# Mean nearest-neighbour distance and work function in a set of films with (010) faces

We calculated the mean nearest-neighbour distance and work function of 9 films with (010) faces with PBE in Quantum ESPRESSO, and the table collects the results.

```
crystal	crystal structure	film	mean nearest-neighbour distance (Å)	work function (eV)
TaW2(010)	Fmmm	9.2 Å	2.7422	4.73
CoTe2(010)	Pnnm	9.4 Å	2.5241	4.76
TaW(010)	Cmmm	18.5 Å	2.7679	4.75
Ca4CdAgSi2(010)	–	8 Å, Cd at the surface	2.8548	2.92
ZrHf4C2N3(010)	Imm2	6.9 Å	2.2317	2.62
TiRuO4(010)	Cmmm	6.7 Å	1.8916	5.77
Ta2WCN2(010)	Amm2	4.6 Å	2.0056	4.31
TiTaAl4(010)	Amm2	5.9 Å	2.7274	4.28
NbAs2(010)	C2/m	6.8 Å	2.5739	4.48
```

The largest work function belongs to TiRuO4(010), at 5.77 eV. The smallest belongs to ZrHf4C2N3(010), at 2.62 eV. Sorting the crystals by work function gives no clear pattern in their mean nearest-neighbour distance. The work function is 4.31 eV for Ta2WCN2(010) and 4.28 eV for TiTaAl4(010), nearly the same. The mean nearest-neighbour distance, however, is 2.0056 Å for Ta2WCN2(010) and 2.7274 Å for TiTaAl4(010).